**Computed band gap and electron affinity for single layers that contain chlorine**

Listed below are the band gap and electron affinity of 9 single layers that contain chlorine, as calculated with HSE03 using VASP 6.6.1. The crystal structures were relaxed beforehand with PBE.

| crystal | band gap (eV) | electron affinity (eV) |
|---|---|---|
| ZnCdCl4 | 5.2 | 3.5 |
| ScCl3 | 5.2 | 3.8 |
| ZnHgCl4 | 3.5 | 4.7 |
| HgSnCl4 | 2.6 | 4.7 |
| Zn2CdHgCl8 | 3.7 | 4.6 |
| ScFeCl6 | 2.9 | 5.8 |
| CrCl3 | 3.8 | 4.7 |
| CdSnCl4 | 3.7 | 3.6 |
| GeSnCl4 | 3.1 | 4.3 |

In general, a larger band gap is accompanied by a smaller electron affinity. This trend is not followed by CrCl3 and GeSnCl4. For CrCl3, the band gap is 3.8 eV and the electron affinity is 4.7 eV, while for GeSnCl4 they are 3.1 eV and 4.3 eV. Thus the band gap of CrCl3 is larger, but its electron affinity is larger.

With 5.8 eV, ScFeCl6 has the largest electron affinity of all crystals in the table, whereas the electron affinity of ZnCdCl4 is smallest, at 3.5 eV. Averaged over the 3 crystals that contain cadmium, the electron affinity is 3.9 eV. For the other crystals, the average is 4.7 eV.